## Bulk modulus, formation energy and Debye temperature of crystals of space group Cm from calculation

For 13 crystals of space group Cm, we calculated the bulk modulus, formation energy and Debye temperature with PET-OMat-S, using UPET 0.3.1. The results are given below.

| crystal | bulk modulus (GPa) | formation energy (eV/atom) | elastic Debye temperature (K) |
|---|---|---|---|
| Si5GeSnC3 | 87 | 0.260 | 523 |
| Si6SnC | 90 | 0.207 | 497 |
| TaNb2Al7Ni2 | 134 | -0.302 | 479 |
| Al3GaSbAs2P | 62 | -0.363 | 352 |
| FeCo3Si2 | 200 | -0.389 | 427 |
| Mo3Si5Ge | 194 | -0.411 | 658 |
| ZnCd3Te2Se2 | 41 | -0.533 | 182 |
| ScAlGa2In2N6 | 145 | -0.626 | 494 |
| Nb3VC2N2 | 295 | -0.651 | 713 |
| MgZn3Se4 | 53 | -0.836 | 258 |
| Ta3Nb3AsP5 | 191 | -0.888 | 453 |
| ZrTi3CrN5 | 230 | -1.469 | 745 |
| Zr2Hf2CN3 | 237 | -1.640 | 545 |

Crystals with a higher bulk modulus tend to have a higher Debye temperature as well. FeCo3Si2 departs from this trend. Its bulk modulus is higher than that of Si5GeSnC3 (200 GPa against 87 GPa), yet its Debye temperature is lower (427 K against 523 K). A second exception is found for Ta3Nb3AsP5 and Si6SnC. Ta3Nb3AsP5 has the higher bulk modulus of the two (191 GPa against 90 GPa), yet its Debye temperature is lower than that of Si6SnC (453 K against 497 K). The highest Debye temperature in the set belongs to ZrTi3CrN5, at 745 K, while ZnCd3Te2Se2 has the lowest Debye temperature, at 182 K. The mean Debye temperature is 624 K among the 4 crystals that contain nitrogen and 425 K among the rest.